## Films with (010) faces: calculated ionisation energy, band gap and electron affinity

The ionisation energy, band gap and electron affinity of 9 films with (010) faces are listed below. They were computed with GPAW, using revPBE. All structures had first been relaxed with PBEsol.

| crystal | crystal structure | film | ionisation energy (eV) | band gap (eV) | electron affinity (eV) |
|---|---|---|---|---|---|
| Al3Ga2AsP4(010) | Cm | 5.8 Å | 5.349 | 0.428 | 4.921 |
| Ge3Sn3Te3SeS2(010) | Cm | 6.2 Å | 4.293 | 0.602 | 3.691 |
| Sc2GaN3(010) | Immm | 6.7 Å | 3.951 | 0.980 | 2.971 |
| Al3As2P(010) | Cc | 17.9 Å | 5.352 | 0.983 | 4.369 |
| Al3SbAsP(010) | Cm | 8.2 Å | 5.106 | 1.088 | 4.019 |
| Ga5As3P2(010) | Cm | 7.9 Å | 4.960 | 1.152 | 3.809 |
| HfO2(010) | P2_1/c | 5.2 Å | 3.643 | 1.882 | 1.760 |
| Li2AgCl3(010) | Immm | 7.9 Å | 5.590 | 3.153 | 2.437 |
| ZrHfO4(010) | Pmmn | 7.1 Å | 5.629 | 3.553 | 2.076 |

The band gap of ZrHfO4(010) is 3.553 eV, the largest in the table. The band gap of Al3Ga2AsP4(010) is 0.428 eV, the smallest. The table shows an inverse link. A larger electron affinity mostly comes with a smaller band gap. The tendency fails for Al3As2P(010) and Ge3Sn3Te3SeS2(010). Of the two, Al3As2P(010) has the larger electron affinity, with 4.369 eV against 3.691 eV. But the band gap of Al3As2P(010) is larger: 0.983 eV against 0.602 eV. The band gap averages 0.913 eV over the 4 crystals that contain phosphorus. Over the rest it averages 2.034 eV.